## Computed minimum direct gaps for a set of crystals that contain selenium

Values of minimum direct gaps are given for 10 crystals that contain selenium. They were obtained from mTASK calculations run in VASP. Structures: relaxed with r2SCAN prior to these calculations. Unlike the other columns, the mean atomic mass requires no calculation beyond the formula.

| crystal | structure | mean atomic mass (u) | minimum direct gap (eV) |
|---|---|---|---|
| CuAgSb2Se4 | Pmn2_1 | 91.35 | 1.109 |
| TlAgSe | Pnma | 130.41 | 1.393 |
| IrSbSe | P2_13 | 130.98 | 1.939 |
| Zn2GaAgSe4 | I-42m | 78.03 | 2.151 |
| ZnCd2Se3 | P3m1 | 87.85 | 2.245 |
| Ga2SeS2 | Imm2 | 56.51 | 2.361 |
| Ga2TeSeS | Cc | 75.62 | 3.174 |
| MgZn5Se2S4 | P3m1 | 53.12 | 3.557 |
| Mg2TeSe | I-42d | 63.80 | 5.007 |
| Mg5SeS4 | C2/m | 32.87 | 5.134 |

The table shows a broad inverse relation between mean atomic mass and minimum direct gap: a higher mean atomic mass usually accompanies a smaller minimum direct gap. The trend does not hold for IrSbSe relative to CuAgSb2Se4: mean atomic mass 130.98 u against 91.35 u, minimum direct gap 1.939 eV against 1.109 eV. The crystal with the higher mean atomic mass thus has the larger minimum direct gap.